A table of band gap, electron affinity and ionisation energy for films with (110) faces

We report the band gap, electron affinity and ionisation energy of 7 films with (110) faces, calculated at the PBEsol level with Quantum ESPRESSO. Prior to these calculations, the geometries were relaxed using r2SCAN.

| crystal | crystal structure | film | band gap (eV) | electron affinity (eV) | ionisation energy (eV) |
|---|---|---|---|---|---|
| NaH(110) | rock salt | 6.8 Å | 2.843 | 1.348 | 4.2 |
| SrC2(110) | I4/mmm | 11.6 Å | 1.601 | 3.032 | 4.6 |
| AlSb(110) | zinc blende | 8.8 Å | 0.759 | 4.151 | 4.9 |
| AlAs(110) | zinc blende | 10.1 Å | 0.773 | 4.564 | 5.3 |
| NaNO2(110) | Imm2 | 15.2 Å | 2.341 | 3.329 | 5.7 |
| BeS(110) | zinc blende | 15.5 Å | 2.640 | 3.790 | 6.4 |
| SiO2(110) | C222_1 | 4.4 Å | 5.618 | 2.753 | 8.4 |

A larger band gap mostly goes with a smaller electron affinity, though not in every case. This does not hold for BeS(110) and SrC2(110): BeS(110) has the larger band gap (2.640 eV against 1.601 eV), but its electron affinity is larger (3.790 eV against 3.032 eV). We find the smallest band gap for AlSb(110), 0.759 eV, and the largest for SiO2(110), 5.618 eV.